**Band gaps across crystals that contain silicon**

Below are band gaps of 16 crystals that contain silicon, calculated with HSE06+D3(BJ) using VASP. The structures were relaxed with r2SCAN beforehand. The mean atomic mass column is taken from the formula, not calculated.

```
crystal              structure  mean atomic mass (u)  band gap (eV)
Si5GeN8                     Pm                 23.22            5.7
MgZnSi2O6                 C2/c                 24.18            6.0
Si3P4                    P-43m                 29.74            1.1
SiGe3O8                   Cmmm                 31.16            4.4
SiGe3O8                   Immm                 31.16            4.4
SiGe3O8                   Pmm2                 31.16            4.4
SiGe3O8                   Pmmm                 31.16            4.4
CaSi2                   P4_132                 32.08            0.0
SrSiO3        cubic perovskite                 32.74            4.6
MgZnSiS4                  Imma                 35.14            1.4
Mg2Zn2SiGeS8              C2/m                 38.33            0.9
Si3As4                   P-43m                 54.85            0.9
BaSi2                   P4_132                 64.50            0.4
SiGe11                    P3m1                 68.92            0.9
SiGeSn                      Cm                 73.14            0.7
Si3Bi4                   P-43m                131.45            0.4
```

- The mean atomic mass and the band gap tend to move in opposite directions: higher mean atomic mass, smaller band gap.
- Compare SrSiO3 and Si3P4: the mean atomic mass of SrSiO3 is higher (32.74 u against 29.74 u), while its band gap is larger (4.6 eV against 1.1 eV).
- MgZnSi2O6 tops the table in band gap with 6.0 eV, while CaSi2 sits at the bottom with 0.0 eV.
- Averaged over the 6 crystals that contain oxygen, the band gap is 4.7 eV, against 1.2 eV for the rest.